Data brief on crystals that contain nitrogen: Debye temperature and volume per atom

I ran MACE-MPA-0 calculations in MACE on 8 crystals that contain nitrogen, and the table below collects their Debye temperature and volume per atom. Mean atomic masses come from the chemical formulas and are not part of the computed results.

```
crystal      structure  mean atomic mass (u)  elastic Debye temperature (K)  volume per atom (Å³)
ZrTiCr2N4         P2/m                  37.4                         597.93                   9.7
NbCrN2            R-3m                  43.2                         524.37                   9.7
Ta3Nb2N5            Cm                  79.9                         565.85                  10.9
Hf3VN4           Pm-3m                  80.3                         494.03                  11.1
ZrTa2NbN4         P2/m                  75.3                         347.23                  11.3
Ta3NbV2N3           P1                  86.6                         423.22                  12.7
Sc2AlGa3PN5         P3                  35.6                         465.82                  13.5
AlIn3As3N         P3m1                  76.3                         257.09                  24.1
```

The Debye temperature and the volume per atom tend to move in opposite directions in this table. Sc2AlGa3PN5 and ZrTa2NbN4 do not fit the tendency. With 465.82 K against 347.23 K, Sc2AlGa3PN5 has the higher Debye temperature, while its volume per atom of 13.5 Å³ is larger than the 11.3 Å³ of ZrTa2NbN4. I find the highest Debye temperature for ZrTiCr2N4 (597.93 K) and the lowest for AlIn3As3N (257.09 K).